Reading a table of volume per atom, degree of spin polarisation near the Fermi level, density of states near the Fermi level and maximum atomic spin moment for crystals of four elements

Each row of the table is one of 6 crystals of four elements, and the columns give the volume per atom, degree of spin polarisation near the Fermi level, density of states near the Fermi level and maximum atomic spin moment. These values were obtained by calculation with PBEsol in GPAW 26.7.0.

\begin{tabular}{lrrrrr}
\hline
crystal & structure & volume per atom (Å³) & degree of spin polarisation (\%) & DOS within 0.2 eV of the Fermi level (states/eV per atom) & max. spin moment of an atom (μB) \\
\hline
Ti2Ta2Cu5Ag & P4mm & 14.31 & 1.9 & 0.7 & 0.2 \\
Sc2V2CoCu & P4/mmm & 14.91 & 2.0 & 0.8 & 0.7 \\
FeCoPdIr & Pmmm & 12.73 & 6.8 & 1.1 & 2.7 \\
Mn2CoPdGe2 & P-6m2 & 12.98 & 15.6 & 0.7 & 2.7 \\
VMnCS & P3m1 & 10.50 & 17.8 & 0.7 & 2.0 \\
CoPd4PtSi3 & Pm & 13.61 & 40.1 & 0.5 & 0.8 \\
\hline
\end{tabular}

A crystal with a larger maximum atomic spin moment will, more often than not, have a smaller volume per atom. Not every pair follows this rule. Mn2CoPdGe2 has a larger maximum atomic spin moment than VMnCS (2.7 μB against 2.0 μB), yet its volume per atom is larger: 12.98 Å³ against 10.50 Å³. Of all the crystals listed, Sc2V2CoCu has the largest volume per atom and VMnCS the smallest volume per atom, with 14.91 Å³ and 10.50 Å³.